Below are the band gap and effective electron mass of 14 crystals that contain oxygen. We calculated them with LAK, using VASP.

\begin{tabular}{lrrr}
\hline
crystal & structure & band gap (eV) & electron mass (mₑ) \\
\hline
ZrHf2GeO8 & P-42m & 4.44 & 1.8 \\
Zn2SeO & P-4m2 & 1.12 & 0.1 \\
B3SbO6 & C2 & 4.50 & 0.8 \\
SrLiZrNbO6 & F-43m & 2.98 & 0.5 \\
KScSn2O6 & Pmm2 & 2.46 & 0.3 \\
Ca2TiPbO6 & Fm-3m & 2.42 & 0.4 \\
Bi4TeSO4 & Cmmm & 0.70 & 0.2 \\
Pb2SO5 & C2/m & 3.56 & 0.6 \\
Bi2SeO2 & I4/mmm & 0.89 & 0.2 \\
SnO2 & P3\_221 & 2.40 & 0.3 \\
Hf3TiO8 & I-42m & 3.84 & 3.1 \\
NaGeNO & R3m & 0.76 & 0.3 \\
KPH2SO3 & Cm & 5.30 & 0.4 \\
TiSn3O8 & I-42m & 2.84 & 0.4 \\
\hline
\end{tabular}

Hf3TiO8 has the largest effective electron mass in the table, at 3.1 mₑ. Zn2SeO has the smallest effective electron mass, at 0.1 mₑ. Compare the band gap with the effective electron mass. In most cases the crystal whose band gap is larger also has the larger effective electron mass. Compare KPH2SO3 and Pb2SO5. KPH2SO3 has the larger band gap, 5.30 eV against 3.56 eV. But its effective electron mass, 0.4 mₑ, is smaller than the 0.6 mₑ of Pb2SO5. Split the table in two. The 3 crystals that contain titanium have a mean effective electron mass of 1.3 mₑ. The others have a mean of 0.5 mₑ.